Calculated values for films that contain oxygen, work function and mean nearest-neighbour distance

Using PBE in VASP 6.6.1, we computed the work function and mean nearest-neighbour distance of 10 films that contain oxygen. The table summarizes what came out.

```
crystal           crystal structure                    film  work function (eV)  mean nearest-neighbour distance (Å)
Ce2BiO2(101)                 I4/mmm                   3.9 Å                2.60                                 2.40
MgNiO2(001)                       –  8 Å, Mg at the surface                3.37                                 2.09
Ti5S3O2(11-20)                    –   8 Å, O at the surface                3.01                                 2.25
ZnO(110)                  rock salt                  10.7 Å                5.12                                 2.10
CuRhO2(10-10)                  R-3m                   3.6 Å                5.42                                 1.84
LiNiIO6(11-20)                 P312                   5.0 Å                6.91                                 1.83
Nd2SbO2(101)                 I4/mmm                   3.8 Å                3.49                                 2.42
Ba2Ta2S5O(10-10)                  –  12 Å, O at the surface                2.53                                 2.50
PtOsO4(010)                    Cmmm                   6.4 Å                6.60                                 1.99
IrMoO5(010)                    Amm2                   9.9 Å                5.26                                 1.88
```

Of the crystals listed, LiNiIO6(11-20) has the largest work function (6.91 eV) and Ba2Ta2S5O(10-10) has the smallest work function (2.53 eV). In most rows, a larger mean nearest-neighbour distance is paired with a smaller work function. Treat this as a tendency, not a rule. Nd2SbO2(101) and Ti5S3O2(11-20) go against this tendency. The mean nearest-neighbour distance of Nd2SbO2(101) (2.42 Å) is larger than that of Ti5S3O2(11-20) (2.25 Å), yet its work function (3.49 eV) is larger than the work function of Ti5S3O2(11-20) (3.01 eV).